Computed maximum atomic spin moment, distance to the site's neighbours, change in volume per atom and maximum gap near the Fermi level of phosphorus-doped crystals

I calculated the maximum atomic spin moment, distance to the site's neighbours, change in volume per atom and maximum gap near the Fermi level of 10 phosphorus-doped crystals with r2SCAN, using VASP, and collected the results in the following table.

```
crystal   crystal structure                     defect  max. spin moment of an atom (μB)  mean distance to neighbours (Å)  change in volume (%)  max. gap near the Fermi level (eV)
MgS               rock salt  P-doped, cell of 54 atoms                             0.267                            2.616                 0.400                                 2.7
Al2SiO5                Pnma  P-doped, cell of 32 atoms                             0.383                            2.090                 5.073                                 2.4
SiO2                   C2/c  P-doped, cell of 24 atoms                             0.406                            2.167                11.064                                 2.3
K2S            antifluorite  P-doped, cell of 24 atoms                             0.346                            3.295                 1.766                                 1.7
Li3NbO4               I-43m  P-doped, cell of 32 atoms                             0.319                            2.434                 6.505                                 1.7
ZrO2               P4_2/nmc  P-doped, cell of 24 atoms                             0.288                            2.391                 8.537                                 1.5
Li3SbTe4              P-43m  P-doped, cell of 32 atoms                             0.293                            2.604                -2.168                                 0.7
TiSn3S8                R-3m  P-doped, cell of 24 atoms                             0.333                            2.585                 1.706                                 0.6
Sn2SeS3                Imm2  P-doped, cell of 24 atoms                             0.318                            2.585                 1.285                                 0.5
Zn2Sn3O8             P6_3mc  P-doped, cell of 26 atoms                             0.291                            2.508                 2.871                                 0.3
```

Crystals with a larger change in volume per atom tended to have a smaller distance to the site's neighbours. This did not hold for P-doped K2S and P-doped Li3SbTe4. The change in volume per atom of P-doped K2S was larger, 1.766 % against -2.168 %, yet its distance to the site's neighbours was larger, 3.295 Å against 2.604 Å. A second departure from the tendency appeared for P-doped ZrO2 against P-doped Al2SiO5. The larger change in volume per atom belonged to P-doped ZrO2 (8.537 %, compared with 5.073 % for P-doped Al2SiO5), but the distance to the site's neighbours we calculated for P-doped ZrO2 (2.391 Å) is larger than that for P-doped Al2SiO5 (2.090 Å). P-doped SiO2 came out with the largest change in volume per atom, 11.064 %, and P-doped Li3SbTe4 with the smallest change in volume per atom, -2.168 %. The 5 crystals that contain oxygen had a mean change in volume per atom of 6.810 %, while the mean for the remaining crystals was 0.598 %.